This table holds calculated band gap, volume per atom and density for 7 crystals of space group I4_1/amd that contain oxygen. The calculations were done in the unnamed code at the r2SCAN level. One column, the mean atomic mass, comes from the formula rather than from the calculations.

| crystal | band gap (eV) | volume per atom (Å³) | mean atomic mass (u) | density (g/cm³) |
|---|---|---|---|---|
| CsSeO4 | 0.0 | 20.11 | 45.98 | 3.80 |
| DyAgO2 | 0.0 | 14.36 | 75.59 | 8.74 |
| NaGdO2 | 4.0 | 14.16 | 53.06 | 6.22 |
| LuAsO4 | 4.7 | 12.57 | 52.31 | 6.91 |
| ScVO4 | 3.0 | 11.72 | 26.65 | 3.78 |
| NbBO4 | 3.1 | 8.88 | 27.95 | 5.23 |
| LiAlO2 | 7.1 | 7.76 | 16.48 | 3.53 |

Crystals with a larger band gap mostly have a smaller volume per atom. Compare NaGdO2 with ScVO4. The band gap of NaGdO2 is larger (4.0 eV against 3.0 eV), while its volume per atom is larger (14.16 Å³ against 11.72 Å³), contrary to the tendency. We also find the tendency broken for LuAsO4 relative to NbBO4. Even though the band gap of LuAsO4 is larger (4.7 eV, against 3.1 eV for NbBO4), the computed volume per atom of LuAsO4, 12.57 Å³, is larger than the 8.88 Å³ obtained for NbBO4.